### Point defects in crystals that contain arsenic, change in volume per atom and distance to the site's neighbours

The table holds the change in volume per atom and distance to the site's neighbours of 6 point defects in crystals that contain arsenic. All values are my own calculations with PBEsol, run in the unnamed code.

```
crystal,crystal structure,defect,change in volume (%),mean distance to neighbours (Å)
MnCrAs,P4/nmm,"Mg-doped, cell of 24 atoms",3.108,2.686
Al6Sb3AsP2,Pmm2,"Cd-doped, cell of 48 atoms",0.455,2.732
La3Pd3As4,I-43d,8.33% Zn,0.026,2.777
InAs,zinc blende,"Hg-doped, cell of 32 atoms",-0.242,2.614
ZnCdSi2As4,I-4,"Ag-doped, cell of 40 atoms",-0.507,2.511
Ca2AsH,P4/mmm,"P-doped, cell of 32 atoms",-0.709,2.999
```

P-doped Ca2AsH has the largest distance to the site's neighbours in the table, 2.999 Å, and Ag-doped ZnCdSi2As4 the smallest, 2.511 Å. In this set the distance to the site's neighbours does not follow the change in volume per atom in any clear way.